Calculated mean nearest-neighbour distance, longitudinal speed of sound and elastic constant C33 of crystals of space group P3m1

The following table gives calculated values of mean nearest-neighbour distance, longitudinal speed of sound and elastic constant C33 for 12 crystals of space group P3m1. All values were obtained with EAM in LAMMPS 22 Jul 2025.

```
crystal   mean nearest-neighbour distance (Å)  longitudinal speed of sound (km/s)  C33 (GPa)
CuAgPt                                 2.6551                                 3.9     213.89
AlCuPt2                                2.6514                                 4.0     195.28
FeCoPt                                 2.5282                                 4.2     269.15
NiAg                                   2.6005                                 4.2     200.57
CoCuAg                                 2.5840                                 4.5     219.04
CuAg                                   2.6088                                 4.5     204.69
Co11Pd3                                2.5113                                 5.2     290.50
Ti2AlCu                                2.7582                                 5.2     139.63
Co2Ni3Pd                               2.5026                                 5.2     298.61
FeCo4Ni                                2.5049                                 5.3     317.50
Co5Ni2Cu                               2.5018                                 5.4     304.92
Co10NiCu                               2.5013                                 5.5     332.48
```

A larger mean nearest-neighbour distance is, for the most part, accompanied by a lower elastic constant C33. One departure concerns CuAgPt and NiAg. With a mean nearest-neighbour distance of 2.6551 Å, CuAgPt exceeds NiAg (2.6005 Å), while its elastic constant C33, at 213.89 GPa, is higher than that of NiAg, at 200.57 GPa. The mean nearest-neighbour distance is largest for Ti2AlCu, at 2.7582 Å, and smallest for Co10NiCu, at 2.5013 Å.